Table of densities of states near the Fermi level for crystals that contain carbon

Here are 8 crystals that contain carbon with their densities of states near the Fermi level, calculated with PBE using CP2K 2026.2. Before these calculations, I relaxed the structures with rev-vdW-DF2. Keep in mind that the mean atomic mass comes from the formula, not from the calculations.

```
crystal     structure  DOS within 0.2 eV of the Fermi level (states/eV per atom)  mean atomic mass (u)
Si2GeC3          P3m1                                                      0.218                  27.5
Si3Ge2PbC2       P3m1                                                      0.178                  57.6
SnGeSiC           R3m                                                      0.202                  57.9
Si4Ge4PbC         R3m                                                      0.235                  62.2
NbSiSnC           R3m                                                      0.580                  62.9
Si2SnPbC2        P3m1                                                      0.281                  67.7
GePb2C3          P3m1                                                      0.230                  87.2
Sn2Te2C        I4/mmm                                                      0.371                 100.9
```

- Looking at density of states near the Fermi level, NbSiSnC comes out highest at 0.580 states/eV per atom and Si3Ge2PbC2 lowest at 0.178 states/eV per atom.
- Where the density of states near the Fermi level is higher, the mean atomic mass tends to be higher too.
- Compare NbSiSnC with GePb2C3. The density of states near the Fermi level of NbSiSnC is higher (0.580 states/eV per atom against 0.230 states/eV per atom), and still its mean atomic mass of 62.9 u is lower than that of GePb2C3, which is 87.2 u.
- On average, the density of states near the Fermi level is 0.213 states/eV per atom for the 5 crystals that contain germanium and 0.411 states/eV per atom for the others.